The table lists the distance to the site's neighbours and change in volume per atom of 8 carbon-doped crystals that contain boron, calculated with PET-OMat-S in UPET.

| crystal | crystal structure | defect | mean distance to neighbours (Å) | change in volume (%) |
|---|---|---|---|---|
| MnB2 | P6/mmm | C-doped, cell of 24 atoms | 1.6368 | 1.105 |
| BN | Cmc2_1 | C-doped, +1.6% biaxial strain in the (11-20) plane, cell of 32 atoms | 1.5850 | 0.461 |
| B3PN2 | Cm | C-doped, cell of 36 atoms | 1.6245 | 0.356 |
| B2PN | P-4m2 | C-doped, cell of 32 atoms | 1.6910 | 0.012 |
| RuB2 | Pmmn | C-doped, cell of 24 atoms | 1.7592 | −0.527 |
| ZrAlB4 | Pmmm | C-doped, cell of 24 atoms | 1.7058 | −0.707 |
| LaB6 | Pm-3m | C-doped, cell of 28 atoms | 1.6809 | −1.141 |
| ScB2 | P6/mmm | C-doped, cell of 24 atoms | 1.7663 | −1.428 |

A larger change in volume per atom mostly goes with a smaller distance to the site's neighbours. C-doped RuB2 departs from this trend: its change in volume per atom of −0.527 % exceeds the −1.141 % of C-doped LaB6, yet its distance to the site's neighbours of 1.7592 Å is larger than the 1.6809 Å of C-doped LaB6. Averaged over the 3 crystals that contain nitrogen, the change in volume per atom is 0.276 %. The remaining crystals average −0.540 %.